Computed electron affinity, minimum direct gap and ionisation energy for sheets that contain bromine

What follows are the calculated electron affinity, minimum direct gap and ionisation energy of 10 sheets that contain bromine. The method was HSE06@PBE, and the program was GPAW. A separate method, PBE+D3(BJ), was used to relax the structures first.

| crystal | form | electron affinity (eV) | minimum direct gap (eV) | ionisation energy (eV) |
|---|---|---|---|---|
| InBr3 | 2 layers | 4.3 | 3.850 | 8.1 |
| ZrBrN | 2 layers | 3.9 | 3.125 | 7.0 |
| AuBr | 5 layers | 3.4 | 2.426 | 5.8 |
| CaHBr | 2 layers | 2.0 | 5.529 | 7.5 |
| GaAgBr4 | single layer | 4.4 | 2.617 | 7.0 |
| ZnGeBr6 | single layer | 5.3 | 2.485 | 7.8 |
| MgZnBr4 | 2 layers | 3.3 | 4.749 | 8.0 |
| YBr3 | 2 layers | 3.0 | 5.240 | 8.2 |
| BiBr3 | 2 layers | 4.0 | 3.654 | 7.6 |
| MgBr2 | 2 layers | 2.3 | 5.866 | 8.1 |

The electron affinity spans a range from 2.0 eV for CaHBr to 5.3 eV for ZnGeBr6. There is a clear tendency here. The minimum direct gap is usually smaller when the electron affinity is larger. InBr3 and AuBr go against this tendency. InBr3 has the larger electron affinity, 4.3 eV against 3.4 eV. Yet its minimum direct gap is larger, 3.850 eV against 2.426 eV.